## Maximum atomic spin moments of crystals that contain manganese

The table below lists the maximum atomic spin moments of 16 crystals that contain manganese, as calculated with PBE in CP2K. The column giving the mean atomic mass follows from the formula and therefore carries no computational uncertainty.

```
crystal      structure  mean atomic mass (u)  max. spin moment of an atom (μB)
MnCr2AuO4         C2/m                    52                              4.07
Sr2MnFeO6       P4/mmm                    38                              3.07
Ba2Mn2BiSb3       Immm                   120                              4.33
MnH4Cl2O2         C2/m                    18                              4.84
MnCdTe2         Pmn2_1                   106                              4.82
Mn2PI               Cm                    67                              4.19
MnCoGe        P6_3/mmc                    62                              3.02
Ba2Mn2BiSb3       I4mm                   120                              4.36
ScMnAu2O4        P-3m1                    70                              4.16
LiMn2CuO4          P-1                    31                              3.99
MnGaPtRu         F-43m                   105                              3.74
MnHgPI            P3m1                   103                              3.62
MnCd2Rh        Heusler                    96                              4.12
Mn3GaFe3Bi       P-6m2                    76                              2.25
MnSiO4            Cmmm                    25                              2.76
MnCrO3              R3                    31                              4.40
```

- The maximum atomic spin moment does not appear to follow the mean atomic mass in any systematic way for the crystals listed here.
- Among the crystals listed, MnH4Cl2O2 has the largest maximum atomic spin moment, at 4.84 μB, and Mn3GaFe3Bi the smallest, at 2.25 μB.
- With almost equal mean atomic mass, namely 106 u for MnCdTe2 and 105 u for MnGaPtRu, the two crystals nevertheless show a clear difference in maximum atomic spin moment: 4.82 μB and 3.74 μB.